### Calculated band gaps of crystals that contain caesium

For a first look at crystals that contain caesium, the table shows the band gaps of 9 of them, as calculated with PBEsol in FLEUR MaX-R8.1. Keep in mind that the structures were first relaxed with PBE, and only then were the values calculated with another method. The mean atomic mass in the table is not a result of the calculations. It follows directly from the chemical formula.

```
crystal,mean atomic mass (u),band gap (eV)
CsPbF3 (cubic perovskite),79.4,2.85
CsNbO3 (Amm2),54.8,3.72
CsLaIrO4 (I4mm),75.4,0.00
CsLiBr2 (P4/nmm),74.9,3.97
CsRbSn2I6 (P4/mmm),121.7,0.43
Cs2BrCl (C2/m),95.3,4.31
CsV2P2 (I4/mmm),59.3,0.00
CsPbI3 (I4/mcm),144.2,1.53
Cs2SnI6 (Fm-3m),127.3,0.20
```

In this table, the band gap and the mean atomic mass are not related in any clear way.